### The calculated electron affinity, ionisation energy and minimum direct gap of a set of films with (001) faces that contain oxygen

For each of 10 films with (001) faces that contain oxygen, the table gives the electron affinity, ionisation energy and minimum direct gap, computed with HSE06 using the VASP code. The crystal structures had already been relaxed with PBEsol before these calculations were made.

```
crystal        crystal structure                    film  electron affinity (eV)  ionisation energy (eV)  minimum direct gap (eV)
La2O3(001)                 P-3m1                  18.1 Å                    1.06                     6.4                    5.546
LaTaO4(001)               P2_1/c                   7.6 Å                    1.13                     6.7                    5.603
KSbO2(001)                  C2/c                   6.9 Å                    2.28                     5.2                    2.961
TeO2(001)               P4_32_12                   9.3 Å                    2.39                     6.1                    3.924
HfWO4(001)                  P2_1                  10.3 Å                    2.57                     2.8                    0.198
CO2(001)                P4_12_12                   5.6 Å                    2.97                    10.5                    7.607
HfTiO4(001)                 P2/c                  10.1 Å                    3.31                     7.0                    3.708
RbTcO4(001)               I4_1/a                  13.1 Å                    3.75                     8.6                    4.902
HfTiSeO3(001)                  –  7 Å, Se at the surface                    4.32                     6.5                    2.272
Zr3Se2O4(001)                  –  8 Å, Se at the surface                    4.70                     6.3                    1.814
```

- No crystal in the table has a minimum direct gap above that of CO2(001), which comes to 7.607 eV, and none falls below that of HfWO4(001), at 0.198 eV.
- The minimum direct gap and the ionisation energy move together for most of these crystals, a larger minimum direct gap generally coming with a higher ionisation energy.
- One pair that breaks the pattern is La2O3(001) and HfTiO4(001). Although La2O3(001) has a larger minimum direct gap (5.546 eV, compared with 3.708 eV for HfTiO4(001)), its ionisation energy is lower (6.4 eV, compared with 7.0 eV).
- Those 3 crystals that contain hafnium come out at 2.059 eV for the mean minimum direct gap, and the remaining crystals at 4.622 eV.